The data set covers 19 crystals of space group P3m1 that contain phosphorus. For each of them the elastic constant C33, elastic constant C13 and elastic constant C44 were calculated in UPET 0.3.1 with PET-OMAD-S, and the results are listed in the table.

```
crystal      C33 (GPa)  C13 (GPa)  C44 (GPa)
In8Sb4As3P        90.6         27       17.9
In6AsPN4         165.8         66       30.1
AlIn5As3P3       114.3         35       25.6
Ga6PN5           313.7         82       74.0
In6PN5           196.6         75       36.7
Ga3BiSbP         101.5         30       21.8
GaIn2SbP2        113.7         36       21.5
In2AuP3          108.2         54        9.1
AlTlPt4P3I3       73.5         39       24.6
Al2Ga4PN5        308.6         90       76.0
AlIn2SbP2        117.7         36       22.3
In2BP3           187.3         51       29.4
In2B2Sb3P        149.3         49       26.6
TaWPC            272.7        132       25.5
Mg2CdAsP          93.3         34       26.1
Mg2BeAsP          76.0         52       27.8
Al2In2Sb3P       105.8         27       21.6
AlGa2As2P        135.5         36       33.1
Al5BPN5          360.0         79       89.7
```

In general, the elastic constant C33 follows the elastic constant C13: where the elastic constant C13 is higher, the elastic constant C33 is usually higher too. Set against AlIn5As3P3, Mg2BeAsP breaks the pattern: with 52 GPa its elastic constant C13 is higher than the 35 GPa of AlIn5As3P3, but with 76.0 GPa its elastic constant C33 is lower than the 114.3 GPa of AlIn5As3P3. The mean elastic constant C13 is 78 GPa among the 5 crystals that contain nitrogen and 46 GPa among the rest.